I computed transverse speed of sound and lattice parameter c for 9 crystals of space group P31m with r2SCAN, using VASP. The results are in the table.

```
crystal,transverse speed of sound (km/s),c (Å)
Al6AsN5,5.4,5.1882
Ga6AsN5,3.9,5.4060
Al6As5N,3.7,6.2891
Ga6As5N,3.1,6.3394
GaIn5N6,3.1,5.6326
In6AsN5,2.7,5.9359
Al2GaAg3S6,2.6,6.8457
AlGa2In3Sb6,2.2,7.4012
Cd6TeS5,1.8,6.9091
```

Al6AsN5 has the highest transverse speed of sound in the table, 5.4 km/s. Cd6TeS5 has the lowest, 1.8 km/s. The transverse speed of sound and the lattice parameter c tend to move in opposite directions here. Compare Al6As5N and GaIn5N6. The transverse speed of sound of Al6As5N is higher (3.7 km/s against 3.1 km/s), but its lattice parameter c, 6.2891 Å, is larger than that of GaIn5N6, 5.6326 Å. Replacing one element by the next in its group lowers the transverse speed of sound each time: Al6AsN5 5.4 km/s, Ga6AsN5 3.9 km/s, In6AsN5 2.7 km/s.